For 14 point defects in crystals that contain titanium, change in volume per atom, distance to the site's neighbours and density of states near the Fermi level were computed. The method was PBEsol, and the program was Quantum ESPRESSO. The table shows the results.

| crystal | crystal structure | defect | change in volume (%) | mean distance to neighbours (Å) | DOS within 0.4 eV of the Fermi level (states/eV per atom) |
|---|---|---|---|---|---|
| Hf2Ti3N5 | Immm | 20% Se | 17.76 | 2.678 | 0.523 |
| Ti2CN | R-3m | 25% P | 7.29 | 2.284 | 0.340 |
| TiH2 | I4/mmm | 12.5% O | 6.40 | 2.116 | 0.338 |
| TiZn3 | Cu3Au type | 25% Zr | 2.95 | 2.790 | 0.690 |
| TiSi | Pnma | 6.25% Sb | 2.19 | 2.682 | 0.420 |
| TiPdGe | P-62m | Sb-doped, cell of 27 atoms | 2.12 | 2.677 | 0.603 |
| TiCrP | P-62m | 16.7% As | 2.03 | 2.358 | 0.617 |
| TiN | I4/mmm | Cl-doped, −1% biaxial strain in the (001) plane, cell of 32 atoms | 1.88 | 2.326 | 0.380 |
| TiSi2 | Fddd | Hf-doped, cell of 36 atoms | 1.28 | 2.716 | 0.355 |
| Ti5Ge3 | P6_3/mcm | Ta-doped, cell of 32 atoms | 0.50 | 2.661 | 0.715 |
| ZrTi3Nb2N6 | P4/mmm | 8.33% C | 0.40 | 2.143 | 0.429 |
| ZrTiN2 | P4/mmm | 25% O | 0.30 | 2.223 | 0.497 |
| Hf3TiC4 | Pmmm | Mo-doped, cell of 32 atoms | -0.24 | 2.229 | 0.219 |
| Sr2TiNbO6 | I4/m | Ca-doped, cell of 30 atoms | -0.89 | 2.774 | 0.216 |

TiZn3 with 25% Zr has the largest distance to the site's neighbours in the table, 2.790 Å. The smallest distance to the site's neighbours belongs to TiH2 with 12.5% O, with 2.116 Å. The distance to the site's neighbours and the density of states near the Fermi level show no clear relation in this table.